Computed maximum gap near the Fermi level and defect formation energy for a set of point defects in crystals that contain selenium

This section turns to 12 point defects in crystals that contain selenium, whose maximum gap near the Fermi level and defect formation energy were computed with PBE as implemented in VASP and are listed in the table that follows.

```
crystal        crystal structure                                                                      defect  max. gap near the Fermi level (eV)  defect formation energy (eV)
Sc2SeO2                   I4/mmm                                                Sc vacancy, cell of 44 atoms                                1.54                          8.20
Zn6SeS5                     P3m1                                   S vacancy (site 5 of 5), cell of 35 atoms                                1.53                          3.56
Zn3Se2S                     P3m1                                  Se vacancy (site 2 of 2), cell of 23 atoms                                1.28                          3.31
Mg3Cd3Te2SeS3               P31m                                          Te-on-S antisite, cell of 36 atoms                                1.13                          0.61
Be3CdHgSe5                  Imm2                                         Se-on-Hg antisite, cell of 50 atoms                                1.04                          1.25
Cd5Se2S3                     R3m                           Cd-on-Se antisite (site 1 of 2), cell of 30 atoms                                0.81                          3.35
GaSe                           –                                  Ga-on-Se antisite, sheet, cell of 36 atoms                                0.80                          1.74
Zn4Cd3HgSe8                  R3m                                  Zn vacancy (site 2 of 2), cell of 31 atoms                                0.49                          3.04
Al2In2Te3Se3                   –          Te-on-Se antisite (next to 1 Al and 2 In), sheet, cell of 20 atoms                                0.43                          0.61
Pt2TeSe3                       –                    Te-on-Se antisite (site 1 of 3), sheet, cell of 24 atoms                                0.40                          0.04
BiSbTe2Se                      –                 Se vacancy (next to 4 Bi and 2 Sb), sheet, cell of 19 atoms                                0.30                          1.85
Pb4TeSeS2                    R3m  S-on-Se antisite, −2% biaxial strain in the (0001) plane, cell of 32 atoms                                0.29                          0.06
```

On the whole, crystals with a larger maximum gap near the Fermi level also tend to have a higher defect formation energy, although the tendency is not without exceptions. The Te-on-S antisite in Mg3Cd3Te2SeS3 runs against this tendency: its maximum gap near the Fermi level of 1.13 eV is larger than that of the Zn vacancy in Zn4Cd3HgSe8 (0.49 eV), yet its defect formation energy, 0.61 eV, is lower than the 3.04 eV found for the Zn vacancy in Zn4Cd3HgSe8.

A further exception is found for the Se-on-Hg antisite in Be3CdHgSe5 and the Se vacancy in BiSbTe2Se. Of the two, the Se-on-Hg antisite in Be3CdHgSe5 has the larger maximum gap near the Fermi level (1.04 eV against 0.30 eV), yet its defect formation energy of 1.25 eV is lower than the 1.85 eV of the Se vacancy in BiSbTe2Se. The Sc vacancy in Sc2SeO2 and the S vacancy in Zn6SeS5 share almost the same maximum gap near the Fermi level (1.54 eV as against 1.53 eV), and yet the defect formation energy of the Sc vacancy in Sc2SeO2, 8.20 eV, stands clearly apart from the 3.56 eV of the S vacancy in Zn6SeS5. The defect energies are those of neutral defects, with atoms exchanged with the pure elements.